Calculated mean nearest-neighbour distance and minimum direct gap for crystals of three elements

Collected here are 13 crystals of three elements together with their mean nearest-neighbour distance and minimum direct gap, as calculated in VASP 6.6.1 with MS-B86bl. The column with the mean atomic mass comes from the formula of each crystal, not from the calculations.

```
crystal         structure  mean nearest-neighbour distance (Å)  minimum direct gap (eV)  mean atomic mass (u)
MgCd2O3              P3m1                                2.104                     0.49                    50
InAlN2             Pmn2_1                                1.957                     1.13                    42
BaSnO3   cubic perovskite                                2.256                     1.37                    61
MgZn2O3              P3m1                                1.992                     1.39                    34
TiSi3O8              Pmmm                                1.797                     1.43                    22
Al2BP3               P3m1                                2.181                     1.67                    26
CaSiAs2             I-42d                                2.514                     1.75                    55
YCuO2            P6_3/mmc                                1.948                     2.89                    46
SiGe6O8             F-43m                                1.834                     3.02                    39
LiNbO3                R3c                                1.916                     4.00                    30
Si3GeO8              Pmmm                                1.791                     4.32                    24
AlBN2              Pmn2_1                                1.644                     4.87                    16
LiAlO2              I-42d                                1.839                     5.70                    16
```

Among these crystals, MgCd2O3 has the smallest minimum direct gap, 0.49 eV, and LiAlO2 the largest, 5.70 eV. On the whole, the minimum direct gap is smaller where the mean atomic mass is higher, although the rule is not strict. SiGe6O8 and TiSi3O8 provide a counterexample. The mean atomic mass of SiGe6O8 is higher (39 u against 22 u), but the minimum direct gap of SiGe6O8 is larger (3.02 eV against 1.43 eV).